# Crystals that contain lead compared by minimum direct gaps

The following values of the minimum direct gaps refer to 11 crystals that contain lead and were obtained from rev-vdW-DF2 calculations performed with VASP 6.6.1. The structural parameters on which these values rest were obtained in an earlier relaxation with PBE. While the other quantities are calculated, the mean atomic mass is fixed by the chemical formula. It should be kept in mind that calculations of this type say nothing about whether all of these crystals can be made. Some exist only on paper.

```
crystal             minimum direct gap (eV)  mean atomic mass (u)
Li2MgPbP2O8 (P-3)                       4.8                 31.09
MoPbO4 (I4_1/a)                         2.9                 61.19
ZrTiPb2O6 (P4mm)                        2.9                 64.95
CaZr2PbO6 (P4/mmm)                      2.8                 52.57
SrTi2PbO6 (P4/mmm)                      2.0                 48.65
Cs2PbO3 (Cmc2_1)                        1.4                 86.84
Rb2PbO3 (Cmc2_1)                        1.2                 71.02
CdPbSeS (R3m)                           1.1                107.66
Sr2SnPbO6 (C2/m)                        0.9                 59.71
Hg2Pb2SeS3 (R3m)                        0.7                123.84
SnPb6Se7 (I4/mmm)                       0.2                136.76
```

Crystals with a higher mean atomic mass tend, on the whole, to have a smaller minimum direct gap. One departure from this pattern concerns Cs2PbO3 and Sr2SnPbO6. The mean atomic mass of Cs2PbO3 is higher (86.84 u against 59.71 u), while its minimum direct gap is larger (1.4 eV against 0.9 eV). The 3 crystals that contain selenium have a mean minimum direct gap of 0.7 eV, against 2.4 eV for the remaining entries.